Crystals of two elements: formation energy and mean nearest-neighbour distance

Listed below are 11 crystals of two elements together with their formation energy and mean nearest-neighbour distance, each obtained from an r2SCAN calculation in the unnamed code.

```
crystal           formation energy (eV/atom)  mean nearest-neighbour distance (Å)
WC (P6_3mc)                            0.467                                 2.00
Cr3P (I-42m)                          -0.141                                 2.28
Pd3P (Pnma)                           -0.516                                 2.32
Cu2Si (P-62m)                          0.027                                 2.47
SiSn (Cm)                              0.136                                 2.49
AlRu5 (P-62m)                         -0.055                                 2.66
BaSi2 (P4_332)                        -0.436                                 2.77
AlGa (Pm)                              0.086                                 2.83
Ta3In5 (Im-3m)                         0.447                                 2.96
Th3In5 (Cmcm)                         -0.494                                 3.09
MgSc (CsCl type)                      -0.057                                 3.12
```

Of the crystals listed, MgSc has the largest mean nearest-neighbour distance, at 3.12 Å, and WC the smallest mean nearest-neighbour distance, at 2.00 Å. There is no evident trend linking the formation energy to the mean nearest-neighbour distance across these entries.